**Calculated mean nearest-neighbour distance, surface energy and work function of films with (110) faces**

Using GPAW 26.7.0 with PBE, the mean nearest-neighbour distance, surface energy and work function were computed for 14 films with (110) faces. The table below summarises the results.

<table>
<tr><th>crystal</th><th>crystal structure</th><th>film</th><th>mean nearest-neighbour distance (Å)</th><th>surface energy (J/m²)</th><th>work function (eV)</th></tr>
<tr><td>InTl(110)</td><td>Imma</td><td>8.4 Å</td><td>3.313</td><td>0.3</td><td>3.78</td></tr>
<tr><td>In(110)</td><td>bcc</td><td>8.1 Å</td><td>3.254</td><td>0.3</td><td>3.90</td></tr>
<tr><td>NaBi(110)</td><td>P4/mmm</td><td>12.2 Å</td><td>3.373</td><td>0.3</td><td>3.53</td></tr>
<tr><td>Ca(110)</td><td>fcc</td><td>11.7 Å</td><td>3.852</td><td>0.5</td><td>2.82</td></tr>
<tr><td>NbBi(110)</td><td>I4_1md</td><td>4.1 Å</td><td>2.709</td><td>0.9</td><td>4.28</td></tr>
<tr><td>GeSiC2(110)</td><td>P4/mmm</td><td>4.2 Å</td><td>2.041</td><td>0.9</td><td>4.57</td></tr>
<tr><td>Li2AlPd(110)</td><td>F-43m</td><td>8.6 Å</td><td>2.561</td><td>1.0</td><td>3.91</td></tr>
<tr><td>MnZnPd2(110)</td><td>Pmmm</td><td>4.5 Å</td><td>2.620</td><td>1.2</td><td>4.46</td></tr>
<tr><td>BSb(110)</td><td>zinc blende</td><td>5.6 Å</td><td>2.249</td><td>1.2</td><td>5.09</td></tr>
<tr><td>Al3Co(110)</td><td>P4/mmm</td><td>7.8 Å</td><td>2.521</td><td>1.6</td><td>4.52</td></tr>
<tr><td>Ti2AlCu(110)</td><td>Pmmm</td><td>7.0 Å</td><td>2.676</td><td>1.7</td><td>4.27</td></tr>
<tr><td>TiNiCu(110)</td><td>I4mm</td><td>11.1 Å</td><td>2.488</td><td>1.7</td><td>4.52</td></tr>
<tr><td>WSiGe(110)</td><td>I4mm</td><td>13.9 Å</td><td>2.581</td><td>2.0</td><td>4.34</td></tr>
<tr><td>BP(110)</td><td>zinc blende</td><td>4.8 Å</td><td>1.931</td><td>2.0</td><td>5.85</td></tr>
</table>

Crystals with a larger mean nearest-neighbour distance tended to have a smaller work function. Compared with Li2AlPd(110), NbBi(110) had a larger mean nearest-neighbour distance, 2.709 Å against 2.561 Å, and yet a larger work function, 4.28 eV against 3.91 eV, contrary to the tendency. Of the crystals in the table, BP(110) had the largest work function, at 5.85 eV, and Ca(110) the smallest, at 2.82 eV.